### A table of calculated maximum gap near the Fermi level and distance to the site's neighbours for iron-doped crystals

We calculated the maximum gap near the Fermi level and distance to the site's neighbours of 15 iron-doped crystals with r2SCAN, using VASP 6.6.1, and collected the results in the table below.

| crystal | crystal structure | defect | max. gap near the Fermi level (eV) | mean distance to neighbours (Å) |
|---|---|---|---|---|
| Al3As2P | P3m1 | Fe-doped, cell of 24 atoms | 0.32 | 2.408 |
| AlGaIn2As4 | P-42m | Fe-doped, cell of 32 atoms | 0.37 | 2.445 |
| HfCoBi | half-Heusler | Fe-doped, cell of 24 atoms | 0.55 | 2.680 |
| InP | zinc blende | Fe-doped, cell of 32 atoms | 0.56 | 2.366 |
| Ba2HfTiO6 | Fm-3m | Fe-doped, cell of 40 atoms | 0.67 | 2.016 |
| SiC | zinc blende | Fe-doped, cell of 54 atoms | 0.70 | 1.902 |
| AgGaS2 | I-42d | Fe-doped, cell of 32 atoms | 0.76 | 2.274 |
| LiO | P6_3/mmc | Fe-doped, cell of 72 atoms | 0.92 | 2.033 |
| Si3GeO8 | Immm | Fe-doped, cell of 36 atoms | 1.22 | 1.857 |
| MgMnO2 | C2/m | Fe-doped, cell of 32 atoms | 1.30 | 2.181 |
| MnF2 | P4_2/mnm | Fe-doped, cell of 24 atoms | 1.31 | 2.083 |
| Mg3BN3 | P6_3/mmc | Fe-doped, cell of 42 atoms | 1.69 | 2.095 |
| MnAl2O4 | spinel | Fe-doped, cell of 56 atoms | 1.92 | 1.981 |
| KAlSiO4 | P6_3 | Fe-doped, cell of 42 atoms | 2.03 | 1.783 |
| SiO2 | P6_322 | Fe-doped, cell of 36 atoms | 2.41 | 1.784 |

The data showed a general tendency for the maximum gap near the Fermi level to be smaller where the distance to the site's neighbours was larger. Against this tendency, the distance to the site's neighbours of Fe-doped Mg3BN3 (2.095 Å) exceeded that of Fe-doped SiC (1.902 Å), while the maximum gap near the Fermi level of Fe-doped Mg3BN3, at 1.69 eV, was larger than that of Fe-doped SiC, at 0.70 eV. A second deviation was observed for Fe-doped MgMnO2, whose distance to the site's neighbours of 2.181 Å exceeded the 2.016 Å of Fe-doped Ba2HfTiO6, and whose maximum gap near the Fermi level of 1.30 eV was nonetheless larger than that of Fe-doped Ba2HfTiO6 (0.67 eV). Of the crystals listed, Fe-doped SiO2 had the largest maximum gap near the Fermi level (2.41 eV) and Fe-doped Al3As2P the smallest (0.32 eV).